**Films with (010) faces: calculated mean nearest-neighbour distance and surface energy**

Listed below are the mean nearest-neighbour distance and surface energy of 9 films with (010) faces. All values were calculated at the PET-OMat-S level, with UPET 0.3.1 used throughout.

\begin{tabular}{lrrrr}
\hline
crystal & crystal structure & film & mean nearest-neighbour distance (Å) & surface energy (J/m²) \\
\hline
Mn2Fe3(010) & Fmmm & 5.9 Å & 2.39 & 2.452 \\
FeSb2(010) & Pnnm & 6.5 Å & 2.58 & 0.885 \\
Al3Ga2Sb5(010) & Cm & 6.6 Å & 2.69 & 0.520 \\
Sn2Pb3S5(010) & C2/m & 11.7 Å & 2.68 & 0.070 \\
Al4GaAsP4(010) & Cm & 5.8 Å & 2.36 & 0.858 \\
BiSbTe2Se(010) & Cm & 8.5 Å & 2.77 & 0.221 \\
Zr4CN3(010) & C2/m & 6.5 Å & 2.15 & 2.529 \\
ZrHfTiN3(010) & Imm2 & 9.0 Å & 2.16 & 1.122 \\
AlNiCu(010) & Cm & 4.1 Å & 2.45 & 1.803 \\
\hline
\end{tabular}

Among the crystals listed, the surface energy is highest for Zr4CN3(010), at 2.529 J/m², and lowest for Sn2Pb3S5(010), at 0.070 J/m². Crystals with a higher surface energy tend to have a smaller mean nearest-neighbour distance. A departure from this tendency is seen for Mn2Fe3(010) and ZrHfTiN3(010). Although the surface energy of Mn2Fe3(010) (2.452 J/m²) is higher than that of ZrHfTiN3(010) (1.122 J/m²), its mean nearest-neighbour distance is larger, at 2.39 Å against 2.16 Å. An exception is likewise recorded for AlNiCu(010) relative to Al4GaAsP4(010). The higher surface energy belongs to AlNiCu(010), at 1.803 J/m² against 0.858 J/m², yet a mean nearest-neighbour distance of 2.45 Å is obtained for AlNiCu(010), which is larger than the 2.36 Å of Al4GaAsP4(010). For the 3 entries that contain antimony, the surface energy averages 0.542 J/m². The remaining entries average 1.472 J/m².